# Computed electron affinity, minimum direct gap and ionisation energy of single layers that contain sulfur

Using rev-vdW-DF2 within Quantum ESPRESSO, we calculated the electron affinity, minimum direct gap and ionisation energy of 9 single layers that contain sulfur. The results are collected in the table.

| crystal | electron affinity (eV) | minimum direct gap (eV) | ionisation energy (eV) |
|---|---|---|---|
| PtSn2S6 | 5.06 | 1.815 | 6.5 |
| PtSeS | 4.67 | 1.652 | 6.1 |
| ZrS2 | 5.48 | 1.633 | 6.6 |
| HfS2 | 6.01 | 1.368 | 7.1 |
| Ge4Se3S | 3.49 | 1.279 | 4.8 |
| Ge6Sn2Se5S3 | 3.81 | 1.185 | 4.9 |
| Zr2Hf3S10 | 5.41 | 1.173 | 6.6 |
| TiS2 | 6.20 | 1.023 | 6.9 |
| Hf3TiS8 | 5.64 | 0.770 | 6.4 |

The electron affinity ranges from 3.49 eV for Ge4Se3S to 6.20 eV for TiS2. A larger electron affinity is, for the most part, accompanied by a higher ionisation energy. A counterexample is given by Hf3TiS8 and Zr2Hf3S10. With an electron affinity of 5.64 eV, Hf3TiS8 exceeds Zr2Hf3S10 (5.41 eV) in this respect, but its ionisation energy, 6.4 eV, is lower than the 6.6 eV found for Zr2Hf3S10. The mean electron affinity is 3.99 eV for the 3 crystals that contain selenium and 5.63 eV for all others.